What you see in the table are the net spin moment per atom and Fermi velocity of 11 crystals that contain cobalt, calculated with PBE using VASP. The mean atomic mass is just the formula's atomic masses averaged, so it is not an output of the calculations.

| crystal | structure | net moment per atom (μB) | mean Fermi velocity (×10⁵ m/s) | mean atomic mass (u) |
|---|---|---|---|---|
| TaCo | CsCl type | 0.873 | 3.05 | 119.94 |
| CoCuAgPt | Pmmm | 0.539 | 2.85 | 106.36 |
| TaCrCo | P3m1 | 1.026 | 2.73 | 97.29 |
| Co3W | Cu3Au type | 0.193 | 2.40 | 90.16 |
| CoRhRu | Imm2 | 0.270 | 3.39 | 87.64 |
| AlCoNiPt | P4mm | 0.343 | 2.25 | 84.92 |
| Fe2CoPd | P2/m | 1.871 | 2.76 | 69.26 |
| TiCoGe2 | P4/mmm | 0.025 | 2.77 | 63.02 |
| MnFe2Co | P3m1 | 0.377 | 2.63 | 56.39 |
| Al2CoCu | P4mm | 0.147 | 4.88 | 44.11 |
| CoO | NiAs type | 0.000 | 1.49 | 37.47 |

The Fermi velocity is highest for Al2CoCu (4.88 ×10⁵ m/s) and lowest for CoO (1.49 ×10⁵ m/s). In this table there is no clear connection between the mean atomic mass and the Fermi velocity.